The table lists the volume per atom and band gap of 9 crystals that contain selenium, as calculated with PBE in VASP 6.6.1. The mean atomic mass in the table is not a result of the calculations but follows from the formula.

```
crystal     structure  volume per atom (Å³)  band gap (eV)  mean atomic mass (u)
Ba2SeO         P4/mmm                  30.4           1.48                 92.41
KZr2BiSe6      P4/mmm                  29.0           0.00                 90.44
Cd7Se5S2         R-3m                  22.9           0.00                 88.99
SrSnSe3        P6_3mc                  30.0           0.00                 88.65
Zr2HfTiSe8      P-42m                  23.6           0.24                 86.71
Rb2SeBr6       I4/mmm                  35.5           1.76                 81.04
W3SeO12          Pmmm                  13.4           0.00                 51.40
WSeO6            Pmma                  14.5           0.00                 44.85
ZnSeO4           Cmcm                  12.9           1.85                 34.72
```

Where the volume per atom is larger, the mean atomic mass is mostly higher too. This tendency is not followed by Rb2SeBr6 and KZr2BiSe6. Although Rb2SeBr6 has the larger volume per atom (35.5 Å³, compared with 29.0 Å³ for KZr2BiSe6), its mean atomic mass of 81.04 u is lower than the 90.44 u of KZr2BiSe6. Of all entries, Rb2SeBr6 has the largest volume per atom, at 35.5 Å³, while ZnSeO4 has the smallest, at 12.9 Å³. The 4 crystals that contain oxygen have a mean volume per atom of 17.8 Å³. For the others, the mean is 28.2 Å³. With PBE, band gaps are usually obtained that are smaller than the measured values.